Calculations with vdW-DF in VASP give the density and volume per atom listed below for 16 elemental crystals.

```
crystal  structure  density (g/cm³)  volume per atom (Å³)
Os             hcp            21.40                  14.8
Pt             fcc            19.76                  16.4
W              bcc            18.41                  16.6
Au             fcc            17.15                  19.1
Ru             hcp            11.79                  14.2
Pb             fcc            10.19                  33.8
Ag             fcc             9.40                  19.1
Ni             fcc             8.56                  11.4
Te            R-3m             6.04                  35.1
Sn         diamond             5.08                  38.8
Ge         diamond             4.82                  25.0
C          diamond             3.43                   5.8
C         P6_3/mmc             3.42                   5.8
Al             fcc             2.63                  17.0
Si         diamond             2.23                  20.9
Mg             hcp             1.73                  23.4
```

Of all crystals listed, Os has the highest density (21.40 g/cm³), while Mg has the lowest (1.73 g/cm³). In this set of crystals, the density does not follow the volume per atom in any recognizable way. The density of a crystal is obtained as the mean atomic mass divided by the volume per atom. In units of u and Å³ the result must be multiplied by 1.6605 to give g/cm³.